## Table of band gaps for crystals of space group P2_1/c

We calculated the band gaps of 7 crystals of space group P2_1/c. The method was HSEsol, and the program was the unnamed code. The crystal structures were relaxed beforehand with PBEsol. Unlike the other columns, the mean atomic mass follows directly from the formula.

\begin{tabular}{lrr}
\hline
crystal & band gap (eV) & mean atomic mass (u) \\
\hline
BeCuN & 1.5 & 29 \\
BeAgN & 2.0 & 44 \\
LiBeN & 3.8 & 10 \\
La2ScInO6 & 5.9 & 53 \\
HfTiO4 & 3.7 & 48 \\
BeInN & 0.0 & 46 \\
TiO2 & 3.8 & 27 \\
\hline
\end{tabular}

No clear pattern connects the mean atomic mass with the band gap in this table. Of all crystals here, La2ScInO6 has the largest band gap. Its value is 5.9 eV. The smallest band gap belongs to BeInN, with 0.0 eV. Group the crystals that contain oxygen. There are 3 of them, with a mean band gap of 4.5 eV. The others average 1.8 eV.